### Films that contain silicon and their calculated electron affinity, ionisation energy and band gap

The table below contains 12 films that contain silicon, together with their electron affinity, ionisation energy and band gap as calculated in VASP with r2SCAN. The structures entering these calculations were taken from an earlier relaxation with PBEsol.

```
crystal          crystal structure                              film  electron affinity (eV)  ionisation energy (eV)  band gap (eV)
SiGeO4(110)                 I4_1md                             6.5 Å                     5.4                    8.93            3.5
Al2SiGeO7(010)                  Cm                            11.8 Å                     3.9                    7.47            3.6
ZrSiO4(110)                  F-43m                             8.8 Å                     4.6                    6.05            1.5
Si3Cl(111)                       –  9 Å, H-capped, Cl at the surface                     4.7                    5.90            1.2
SiGeSn2(11-20)                 R3m                   6.4 Å, H-capped                     3.5                    4.88            1.3
SiSn(11-20)                   P3m1                   8.5 Å, H-capped                     3.3                    4.75            1.4
Si2Sn(010)                    Imm2                  18.4 Å, H-capped                     3.9                    4.55            0.7
TiSiC2(11-20)                 P3m1                             9.7 Å                     3.2                    4.37            1.2
NbSiC2(11-20)               P6_3mc                             6.4 Å                     3.6                    4.22            0.7
SrAl2Si2(11-20)              P-3m1                             8.4 Å                     3.1                    3.77            0.6
Li2CdSiO4(100)                C2/m                             4.8 Å                     0.7                    3.45            2.8
NaAlSi(100)                      –            8 Å, Al at the surface                     3.2                    3.38            0.2
```

The electron affinity ranges from 0.7 eV for Li2CdSiO4(100) to 5.4 eV for SiGeO4(110). As a general tendency, the ionisation energy is higher where the electron affinity is larger.

The tendency does not hold for every pair. For Si3Cl(111), the electron affinity is larger than for Al2SiGeO7(010) (4.7 eV and 3.9 eV), but the ionisation energy is lower (5.90 eV and 7.47 eV). A further exception is Si2Sn(010). Its electron affinity of 3.9 eV is larger than the 3.5 eV of SiGeSn2(11-20), yet its ionisation energy, 4.55 eV, is lower than that of SiGeSn2(11-20) (4.88 eV).